Point defects in crystals that contain niobium: distance to the site's neighbours and change in volume per atom

The table lists the distance to the site's neighbours and change in volume per atom of 10 point defects in crystals that contain niobium, as calculated with PET-OMAD-S in UPET.

| crystal | crystal structure | defect | mean distance to neighbours (Å) | change in volume (%) |
|---|---|---|---|---|
| HfTaNbC3 | P3m1 | Na-doped, cell of 24 atoms | 2.3439 | 0.135 |
| NbP | I4_1md | Zr-doped, cell of 36 atoms | 2.5769 | 0.878 |
| Ta4Nb4CN3 | P3m1 | Sb-doped, cell of 48 atoms | 2.6804 | 1.130 |
| NbV2WSi8 | Pmmm | Ti-doped, cell of 24 atoms | 2.6137 | 1.298 |
| NbAs | I4_1md | 10% Zr | 2.6616 | 1.425 |
| Ba3Nb2O8 | R-3m | 3.12% S | 2.2943 | 1.749 |
| NbMo | CsCl type | 25% Hf | 2.7831 | 1.847 |
| TiTa2NbC4 | P2/m | 25% B | 2.2389 | 2.173 |
| TaNbW2C4 | P3m1 | Bi-doped, cell of 32 atoms | 2.3955 | 2.821 |
| Nb2WSi3C6 | P3m1 | Sn-doped, cell of 48 atoms | 2.3752 | 4.059 |

The largest change in volume per atom in the table is found for Sn-doped Nb2WSi3C6 (4.059 %), the smallest for Na-doped HfTaNbC3 (0.135 %). The change in volume per atom shows no clear dependence on the distance to the site's neighbours among these crystals.